This table reports calculated maximum atomic spin moment and band gap for 6 films that contain chlorine. The calculations were made with PBEsol in Quantum ESPRESSO 7.5.

\begin{tabular}{lrrrr}
\hline
crystal & crystal structure & film & max. spin moment of an atom (μB) & band gap (eV) \\
\hline
K2MoCl6(111) & Fm-3m & 22.5 Å & 1.3 & 0.0 \\
KFeCl3(001) & Pnma & 21.3 Å & 3.4 & 0.0 \\
Cs2TiPCl(11-20) & P-6m2 & 8.5 Å & 0.5 & 0.0 \\
CsCrCl3(100) & C2/m & 12.4 Å & 3.3 & 0.2 \\
MnZnCl2F2(100) & Cmmm & 13.6 Å & 3.9 & 0.9 \\
Na2MnCl4(010) & Pbam & 17.6 Å & 4.3 & 1.9 \\
\hline
\end{tabular}

Na2MnCl4(010) has the largest maximum atomic spin moment in the table, at 4.3 μB, while Cs2TiPCl(11-20) has the smallest, at 0.5 μB. The table shows a general trend of larger maximum atomic spin moments in crystals with larger band gaps. CsCrCl3(100) does not fit this tendency: its band gap is larger than that of KFeCl3(001) (0.2 eV against 0.0 eV), yet its maximum atomic spin moment is smaller (3.3 μB against 3.4 μB).